I calculated the effective hole mass, band gap and density of 6 crystals of three elements with r2SCAN, using VASP 6.6.1, and collect the results in the table below.

```
crystal          hole mass (mₑ)  band gap (eV)  density (g/cm³)
Na4PbO3 (Cc)                3.5           2.43              4.2
W2MoO9 (Cmmm)               1.9           0.56              5.6
TiSi3O8 (P3m1)              1.5           4.73              1.9
Mg3Zn2O5 (R-3m)             1.1           3.64              5.0
BaTiSe3 (P3m1)              0.8           0.66              5.1
ZnIn2S4 (Ama2)              0.6           1.80              4.1
```

The density and the band gap broadly run against each other in this table. A higher density usually comes with a smaller band gap. This does not hold for Mg3Zn2O5 and ZnIn2S4. Although Mg3Zn2O5 has the higher density (5.0 g/cm³ against 4.1 g/cm³), its band gap (3.64 eV) is larger than that of ZnIn2S4 (1.80 eV). The band gap ranges from 0.56 eV for W2MoO9 to 4.73 eV for TiSi3O8.